## On the ionisation energy, mean nearest-neighbour distance, electron affinity and band gap of sheets that contain sulfur

The following table holds calculated ionisation energy, mean nearest-neighbour distance, electron affinity and band gap for 9 sheets that contain sulfur. The calculations used PBE+D3(BJ) and were run in VASP.

```
crystal,form,ionisation energy (eV),mean nearest-neighbour distance (Å),electron affinity (eV),band gap (eV)
VS2,single layer,5.9,2.3494,5.891,0.000
Hf2SnS6,single layer,6.5,2.5228,5.437,1.081
ZrHf4S10,2 layers,6.3,2.5385,5.245,1.073
SnS2,"parallel, S over S",6.7,2.5819,5.236,1.490
HfPtS4,2 layers,6.1,2.4259,5.104,0.998
Hf2Se3S,2 layers,5.6,2.6143,5.081,0.472
Bi4Te4SeS,2 layers,5.1,3.0292,4.560,0.533
MoS2,"parallel, S over S",5.7,2.4007,4.111,1.567
W2Se3S,single layer,5.2,2.4735,3.506,1.666
```

No crystal here exceeds SnS2 in ionisation energy, and none falls below Bi4Te4SeS. A higher ionisation energy is, for the most part, accompanied by a larger electron affinity.

SnS2 and VS2 go against this tendency: SnS2 has the higher ionisation energy of the two (6.7 eV against 5.9 eV), yet its electron affinity, 5.236 eV, is smaller than that of VS2, 5.891 eV. Among the crystals, 3 contain selenium. Their ionisation energies average 5.3 eV, those of the others 6.2 eV.